## Calculated shear modulus, elastic constant C13 and longitudinal speed of sound of crystals of four elements

The following table gathers calculated shear modulus, elastic constant C13 and longitudinal speed of sound for 14 crystals of four elements. The calculations were performed in MACE 0.3.16 at the MACE-MPA-0 level.

```
crystal             shear modulus (GPa)  C13 (GPa)  longitudinal speed of sound (km/s)
Ti2V2WC5 (R-3m)                  185.87        226                               8.678
TiNbW3N5 (P3m1)                  181.46        233                               7.174
Ta2Nb2SiC3 (R3m)                  95.20        173                               6.040
YSc2In2N5 (R-3m)                  93.80         81                               6.739
V2Ga2Fe3Co (R3m)                  92.83        100                               6.261
Ba2NbGaO6 (P4/mmm)                80.20         90                               6.166
CoNi2TeO6 (R3)                    68.10        105                               6.558
Mg2ZnCuO4 (P4mm)                  63.91        138                               6.933
SrCaRu2O6 (P4/mmm)                48.41        139                               6.438
AlInCu2O4 (R-3m)                  44.03         87                               5.791
Hf4Cr2BN (P-3m1)                  41.74         54                               3.727
AgGeBO4 (I-4)                     35.49         88                               5.674
AgAuPd2Sn (P3m1)                  22.63         57                               3.320
BaAu2SnO4 (P-3m1)                 16.79         49                               3.158
```

No crystal in the table exceeds TiNbW3N5 in elastic constant C13 (233 GPa), and none falls below BaAu2SnO4 (49 GPa). A higher elastic constant C13 tends to accompany a higher longitudinal speed of sound in this table. Compare Ta2Nb2SiC3 with YSc2In2N5. With 173 GPa against 81 GPa, Ta2Nb2SiC3 has a higher elastic constant C13, yet its longitudinal speed of sound of 6.040 km/s is lower than the 6.739 km/s of YSc2In2N5. Those crystals that contain niobium, 3 in number, average 165 GPa in elastic constant C13, whereas the rest average 102 GPa.